The following table gives calculated values of band gap, formation energy and mean nearest-neighbour distance for 13 crystals of space group P312. The calculations were carried out in GPAW 26.7.0 at the PBE level.

```
crystal    band gap (eV)  formation energy (eV/atom)  mean nearest-neighbour distance (Å)
Ti6VW3Si6          0.000                       -0.62                               2.5448
SrLiAlF6           7.263                       -3.55                               1.9339
NaCaLaI6           2.835                       -1.62                               3.1914
CaLiAlF6           7.591                       -3.54                               1.9142
NbAl10W            0.000                       -0.19                               2.7742
Ti6V3WSi6          0.000                       -0.71                               2.5361
BaNbAsO6           2.038                       -2.24                               1.9884
Al10WMo            0.000                       -0.20                               2.7559
MoSnPbO6           0.908                       -1.63                               2.0274
SrMoSnO6           1.954                       -2.10                               2.0260
AlInCu2O4          0.857                       -1.52                               1.9268
MoGePbO6           0.696                       -1.65                               1.9989
LaTiBiO6           1.765                       -2.31                               2.0613
```

Crystals with a larger mean nearest-neighbour distance tend to have a higher formation energy as well, although the trend is not strict. One pair that departs from this trend is LaTiBiO6 and AlInCu2O4. Although the mean nearest-neighbour distance of LaTiBiO6 is larger (2.0613 Å compared with 1.9268 Å), its formation energy of -2.31 eV/atom is lower than the -1.52 eV/atom found for AlInCu2O4. These results say nothing about whether all of the crystals can be made, and some of them have so far existed only on paper.